**Computed values of band gaps for crystals that contain hafnium**

The band gaps of 12 crystals that contain hafnium were obtained from evGW0@r2SCAN calculations run in VASP 6.6.1, and the results are tabulated here. All crystals were taken in structures that had already been relaxed with r2SCAN. The column of mean atomic mass was derived from the formulas alone.

```
crystal             mean atomic mass (u)  band gap (eV)
Zr3HfO8 (R-3m)                     48.35            5.1
HfTiPb2O6 (P4/mmm)                 73.68            2.6
Ca3ZrHfO7 (I4mm)                   41.83            5.2
Hf3SnO8 (Cmmm)                     65.18            3.8
Sr3HfSnO7 (I4mm)                   56.00            5.2
ZrHf2TiO8 (C2/m)                   52.01            4.7
HfSiO4 (F-43m)                     45.10            7.4
Hf3GeO8 (Cmmm)                     61.34            2.9
Ba2HfTiO6 (P4/mmm)                 59.70            3.9
Hf2GeN4 (P-3m1)                    69.38            1.3
Ba2ZrHfO6 (P4/mmm)                 64.04            5.2
HfGeO4 (Cmmm)                      52.52            3.9
```

- The band gap ranged from 1.3 eV for Hf2GeN4 to 7.4 eV for HfSiO4.
- Where the band gap was larger, the mean atomic mass was usually lower.
- Ba2ZrHfO6 and HfGeO4 went against this. With a band gap of 5.2 eV, Ba2ZrHfO6 exceeded HfGeO4, at 3.9 eV, yet the mean atomic mass of Ba2ZrHfO6 was 64.04 u and thus higher than the 52.52 u of HfGeO4.
- Splitting the table into the 3 crystals that contain germanium and the rest gave mean band gaps of 2.7 eV and 4.8 eV.
- Zr3HfO8 and Ba2ZrHfO6 had nearly the same band gap, 5.1 eV and 5.2 eV, but clearly different mean atomic masses, 48.35 u and 64.04 u.